## Films with (110) faces, calculated ionisation energy and band gap

Listed here are 12 films with (110) faces with their ionisation energy and band gap. I obtained every value from rSCAN calculations run in VASP. Before these calculations, I relaxed all structures with PBEsol.

```
crystal         crystal structure              film  ionisation energy (eV)  band gap (eV)
SiO2(110)                   I-42d             8.8 Å                   8.575           4.23
V2Cd2O7(110)                 C2/m            16.3 Å                   7.507           2.86
BN(110)               zinc blende            12.7 Å                   6.978           3.09
ZrO2(110)                I4_1/amd             7.1 Å                   6.202           3.79
AgCl(110)               rock salt             9.6 Å                   5.691           1.36
SiC(110)              zinc blende  15.4 Å, H-capped                   5.325           2.07
CsI(110)                CsCl type             9.6 Å                   5.163           3.99
Pb5Te2Se3(110)               C2/m             8.3 Å                   4.883           1.17
GaAlN2(110)                P4/mmm            10.4 Å                   4.515           1.19
TiPtGe(110)          half-Heusler            12.5 Å                   4.466           0.20
ScInN2(110)                P4/mmm             6.8 Å                   3.912           0.18
C(110)                    diamond  22.7 Å, H-capped                   3.034           2.32
```

The band gap is largest for SiO2(110) and smallest for ScInN2(110). I see a general tendency for ionisation energy and band gap to increase together. Pb5Te2Se3(110) goes against this. Its ionisation energy is higher than that of C(110) (4.883 eV against 3.034 eV), yet its band gap is smaller (1.17 eV against 2.32 eV). Taking only the 3 crystals that contain oxygen, the mean band gap is 3.63 eV, compared with 1.73 eV for all other entries.